# Values of band gap and effective electron mass for a set of crystals that contain antimony

Each row of the table is one of 6 crystals that contain antimony. The band gap and effective electron mass are given for each. The calculations used PW91 and were run in VASP 6.6.1. The structures used here were not relaxed with the same method. They had been relaxed with PBE first. Keep in mind that not every crystal here has been made. Some exist only on paper, and the calculations cannot tell which.

| crystal | structure | band gap (eV) | electron mass (mₑ) |
|---|---|---|---|
| Ag3SbS3 | R3c | 0.949 | 0.432 |
| Al3SbAs2 | Imm2 | 1.139 | 0.340 |
| Cd2Sb2O7 | C2/m | 0.835 | 0.249 |
| Cs2InSbBrCl5 | I4mm | 0.903 | 0.245 |
| Al2Ga2SbAs3 | Cm | 0.330 | 0.050 |
| Al2GaInSb4 | P-4m2 | 0.296 | 0.026 |

There is a trend here. As the effective electron mass goes up, the band gap tends to go up too. Expect some exceptions. The trend does not hold for every pair. Compare Ag3SbS3 with Al3SbAs2. The effective electron mass of Ag3SbS3 is 0.432 mₑ, that of Al3SbAs2 is 0.340 mₑ. But the band gap of Ag3SbS3 is smaller, at 0.949 eV against 1.139 eV. Which crystal has the largest effective electron mass? It is Ag3SbS3, at 0.432 mₑ. The smallest belongs to Al2GaInSb4, at 0.026 mₑ.